# Computed elastic constant C33 and transverse speed of sound of crystals of three elements

We calculated elastic constant C33 and transverse speed of sound for 19 crystals of three elements. The method was MACE-MPA-0, and the program was MACE.

```
crystal   structure  C33 (GPa)  transverse speed of sound (km/s)
TiTaC2       P4/mmm      693.2                              4.78
HfNbO4       P4/mmm      535.4                              3.28
HfGeO4     I4_1/amd      429.7                              3.23
TaIr2Mo5      P-4m2      369.0                              2.41
CoNi2Pd         R3m      356.0                              3.09
TaNbO4      P-42_1m      349.6                              3.09
Co2Ni3O5       R-3m      331.6                              4.06
MnFePt6      P4/mmm      325.4                              2.28
Co2NiCu      P4/mmm      277.2                              3.22
Ba3Sc2O6     I4/mmm      158.2                              2.87
Ti2Al3Co       P4mm      150.8                              3.48
NiRuBi2       P-3m1      131.3                              1.74
InNi2Ag      P4/mmm      130.8                              2.11
In3NiAg        P3m1      116.9                              1.71
AlInS3         R-3c      106.2                              2.45
PdPt3Te8        R-3      105.4                              1.63
CdHgS2       P4/mmm       96.4                              1.83
In5As2P3      I-4m2       84.1                              2.28
Ga2SiSe       I-42d       72.2                              2.31
```

Of all entries, TiTaC2 has the highest transverse speed of sound (4.78 km/s). PdPt3Te8 has the lowest (1.63 km/s). As a tendency, a higher transverse speed of sound goes with a higher elastic constant C33. Ti2Al3Co and TaIr2Mo5 go against the tendency. The transverse speed of sound is higher for Ti2Al3Co, at 3.48 km/s against 2.41 km/s. Its elastic constant C33 is still lower, at 150.8 GPa against 369.0 GPa. Averaged over the 4 crystals that contain cobalt, the transverse speed of sound is 3.46 km/s. The remaining crystals give 2.53 km/s.